# Point defects in crystals that contain tellurium: change in volume per atom, maximum gap near the Fermi level and distance to the site's neighbours

The table covers 16 point defects in crystals that contain tellurium. Each row gives the change in volume per atom, maximum gap near the Fermi level and distance to the site's neighbours as calculated with PBEsol in the unnamed code.

```
crystal,crystal structure,defect,change in volume (%),max. gap near the Fermi level (eV),mean distance to neighbours (Å)
Al2CuAgTe4,I-4,"P-doped, cell of 32 atoms",-2.3,1.1,2.33
ZnBeTe2,I-42d,"B-doped, cell of 32 atoms",-2.1,1.1,2.40
Pb8Te3Se5,P2/m,"Al-doped, cell of 32 atoms",-1.9,0.3,2.79
BeTe,wurtzite,"As-doped, cell of 36 atoms",-1.7,2.0,2.22
CdTe,wurtzite,"Si-doped, cell of 36 atoms",-1.6,0.5,2.55
Cd2TeSe,P3m1,"Zn-doped, cell of 32 atoms",-1.3,0.2,2.59
MgTe,NiAs type,"Se-doped, cell of 48 atoms",-0.9,0.9,2.83
MgZnCd2Te4,Amm2,"Sb-doped, cell of 32 atoms",-0.1,0.8,2.72
ZnAg2SiTe4,I-4,"Ga-doped, cell of 40 atoms",0.1,0.6,2.62
Pb2TeSe,R-3m,"Cl-doped, cell of 28 atoms",0.4,0.5,3.19
BaYAgTe3,Cmcm,"Cs-doped, cell of 36 atoms",0.9,0.6,3.69
GaCuTe2,I-42d,"Zn-doped, cell of 40 atoms",1.6,0.3,2.63
ZnTe,P6_422,8.33% Hg,1.7,0.3,2.81
Zn2TeSe,P2,"Br-doped, cell of 24 atoms",2.5,0.6,2.99
MgCu2GeTe4,I-42m,"Cd-doped, cell of 32 atoms",2.8,0.3,2.79
MgZn2Te3,Imm2,"Bi-doped, cell of 30 atoms",3.0,0.8,3.09
```

The change in volume per atom ranges from -2.3 % for P-doped Al2CuAgTe4 up to 3.0 % for Bi-doped MgZn2Te3. There is a tendency for the change in volume per atom to be larger where the distance to the site's neighbours is larger. The trend breaks for Se-doped MgTe and Zn-doped GaCuTe2. Although Se-doped MgTe has the larger distance to the site's neighbours of the two (2.83 Å and 2.63 Å), its change in volume per atom is smaller, at -0.9 % against 1.6 %. A further exception is Cl-doped Pb2TeSe compared with Cd-doped MgCu2GeTe4. Its distance to the site's neighbours is larger (3.19 Å vs. 2.79 Å), while its change in volume per atom is smaller (0.4 % vs. 2.8 %). A close match in distance to the site's neighbours does not mean a close change in volume per atom. Se-doped MgTe and ZnTe with 8.33% Hg have 2.83 Å and 2.81 Å, but -0.9 % and 1.7 %.